## Computed substitution energy and distance to the site's neighbours for a set of point defects in crystals that contain tin

The following table contains calculated substitution energy and distance to the site's neighbours for 9 point defects in crystals that contain tin. All calculations used r2SCAN and were run in GPAW.

| crystal | crystal structure | defect | substitution energy (eV) | mean distance to neighbours (Å) |
|---|---|---|---|---|
| SnPb3Te3Se | P4/mmm | Bi-doped, cell of 32 atoms | 1.7 | 3.2090 |
| Ge2SnTe3 | Cm | Bi-doped, cell of 24 atoms | 0.8 | 3.2016 |
| SnPb3S4 | P4/mmm | In-doped, cell of 32 atoms | 0.0 | 2.9142 |
| PtSnSe4 | Imma | In-doped, cell of 24 atoms | 0.2 | 2.7575 |
| AuSnBi | P3m1 | Sb-doped, cell of 27 atoms | 0.0 | 2.7436 |
| MgGa2SnAs4 | I-42m | Hg-doped, cell of 40 atoms | 1.6 | 2.6424 |
| SiGe6Sn | P3m1 | Sb-doped, cell of 32 atoms | 0.5 | 2.6334 |
| Ge4SnC | P3m1 | In-doped, cell of 24 atoms | −0.2 | 2.5749 |
| Ba2TiSnO6 | Fm-3m | Pb-doped, cell of 40 atoms | 2.8 | 2.1435 |

The data do not reveal any clear connection between the distance to the site's neighbours and the substitution energy.

In all cases the defects carry no charge, and the energies assume that atoms are exchanged with the pure elements.